For each of 19 point defects in crystals that contain germanium, the density of states near the Fermi level and outward shift of the neighbours were calculated using PBEsol as implemented in GPAW, and the results are collected in the following table.

```
crystal      crystal structure                                                       defect  DOS within 0.4 eV of the Fermi level (states/eV per atom)  mean outward shift of neighbours (Å)
Ge2Se3S                      –            Se vacancy (site 1 of 3), sheet, cell of 35 atoms                                                       0.22                                   0.3
Si4Ge3C                    R3m                   Si vacancy (site 2 of 4), cell of 31 atoms                                                       0.21                                   0.2
Si4Ge3Sn2C3               P3m1            Sn-on-Si antisite (site 1 of 4), cell of 36 atoms                                                       0.13                                   0.2
NiGe2                 fluorite                          Ge-on-Ni antisite, cell of 24 atoms                                                       0.39                                   0.1
Si4GeSn3                   R3m            Sn-on-Si antisite (site 4 of 4), cell of 32 atoms                                                       0.07                                   0.1
Si4GeC3                  P-43m                          Ge-on-Si antisite, cell of 32 atoms                                                       0.12                                   0.1
WSiGe                     I4mm                           Ge-on-W antisite, cell of 27 atoms                                                       0.25                                   0.1
Ba2SiGe                   Amm2                          Ge-on-Si antisite, cell of 28 atoms                                                       0.44                                   0.0
SiGe2Sn                   P3m1  Ge-on-Si antisite (next to 1 Ge and 3 Sn), cell of 32 atoms                                                       0.11                                   0.0
Si4Ge3Sn                  P3m1  Ge-on-Si antisite (next to 1 Ge and 3 Sn), cell of 32 atoms                                                       0.09                                   0.0
W3Si5Ge                   Fmm2    Si vacancy (next to 1 Ge, 4 Si and 5 W), cell of 26 atoms                                                       0.34                                   0.0
Si3GeSn2C4                 R3m                    C vacancy (site 2 of 4), cell of 29 atoms                                                       0.24                                   0.0
NbMoGe4                 Pmc2_1                                 Mo vacancy, cell of 23 atoms                                                       0.43                                   0.0
Ta6GeSn                   Pm-3                          Ta-on-Sn antisite, cell of 32 atoms                                                       0.86                                   0.0
CaBe2Ge2                P4/nmm                   Be vacancy (4-fold site), cell of 29 atoms                                                       0.22                                   0.0
SnGeSiC                   P3m1                          Ge-on-Sn antisite, cell of 36 atoms                                                       0.10                                  −0.1
Ge7C                      P3m1             C-on-Ge antisite (site 3 of 7), cell of 32 atoms                                                       0.16                                  −0.3
Si14GeC                   P3m1                  Si vacancy (site 2 of 14), cell of 47 atoms                                                       0.14                                  −0.4
Si3Ge2C                   P3m1                   Ge vacancy (site 2 of 2), cell of 23 atoms                                                       0.25                                  −0.5
```

We find no consistent trend linking the density of states near the Fermi level to the outward shift of the neighbours among the entries listed.